# Calculated minimum direct gap, surface energy and ionisation energy of films with (10-10) faces

The table below collects the calculated minimum direct gap, surface energy and ionisation energy of 15 films with (10-10) faces, obtained with r2SCAN in VASP.

```
crystal          crystal structure    film  minimum direct gap (eV)  surface energy (J/m²)  ionisation energy (eV)
MgZnO2(10-10)                 R-3m   3.5 Å                      1.9                  1.754                   5.601
HfGeO4(10-10)               P6_3mc   5.2 Å                      1.6                  1.254                   5.880
AlP(10-10)                wurtzite   6.7 Å                      2.6                  0.902                   5.994
MgS(10-10)                  P6_3mc   3.5 Å                      1.6                  0.843                   4.898
AcN(10-10)                wurtzite   7.3 Å                      0.8                  0.767                   1.992
GaAs(10-10)               wurtzite  13.7 Å                      1.2                  0.617                   5.092
Ga6SbAs5(10-10)               P31m  18.2 Å                      1.1                  0.617                   4.976
Ga2InP3(10-10)              P6_3mc   3.4 Å                      2.3                  0.537                   5.521
GaSb(10-10)               wurtzite  11.2 Å                      0.9                  0.480                   4.667
KSnAs(10-10)                P6_3mc   3.6 Å                      1.0                  0.441                   4.362
MgZnSe2(10-10)                R-3m   5.5 Å                      1.4                  0.429                   5.227
MgTe(10-10)                 P6_422  10.3 Å                      2.4                  0.424                   5.865
CdS(10-10)                wurtzite   7.1 Å                      2.0                  0.404                   6.188
InSb(10-10)               wurtzite  11.9 Å                      0.8                  0.381                   4.747
ZnTe(10-10)                 P6_3mc   7.4 Å                      1.9                  0.360                   5.410
```

With 1.754 J/m², MgZnO2(10-10) has the highest surface energy in the table, and ZnTe(10-10) has the lowest, at 0.360 J/m². No clear connection between the surface energy and the ionisation energy appears in these data.